### Crystals that contain indium: calculated minimum direct gaps

For this exercise we take 12 crystals that contain indium and tabulate their minimum direct gaps, values that were calculated with PBE0 using VASP. Before these calculations, the structures were relaxed with PBE, a different method. Unlike the other columns, the mean atomic mass needs no calculation of this kind, since it follows from the formula.

| crystal | mean atomic mass (u) | minimum direct gap (eV) |
|---|---|---|
| In2AsP (P-4m2) | 84 | 1.3 |
| GaInAs2 (P-4m2) | 84 | 1.0 |
| In2PN (P-4m2) | 69 | 0.6 |
| AlIn2P3 (P3m1) | 58 | 2.5 |
| ScInS3 (P6_3/mmc) | 51 | 2.5 |
| ScIn3O6 (R3) | 49 | 4.3 |
| InAlN2 (R3m) | 42 | 2.2 |
| AlGaInN3 (Cc) | 42 | 3.4 |
| ScInO3 (R3c) | 42 | 4.9 |
| Sc3AlIn2N6 (C2/m) | 40 | 3.8 |
| YAl2InN4 (Pmm2) | 39 | 2.2 |
| Al3InO6 (R3) | 29 | 6.0 |

- The minimum direct gap is largest for Al3InO6, at 6.0 eV, and smallest for In2PN, at 0.6 eV.
- If we order the crystals by mean atomic mass, the minimum direct gap mostly decreases along the list, so a higher mean atomic mass tends to come with a smaller minimum direct gap.
- A case that runs against it is ScIn3O6, whose mean atomic mass of 49 u exceeds the 39 u of YAl2InN4, while its minimum direct gap of 4.3 eV is larger than the value for YAl2InN4, 2.2 eV.
- Among the crystals, 3 contain oxygen. Their mean minimum direct gap is 5.1 eV, against 2.2 eV for the others.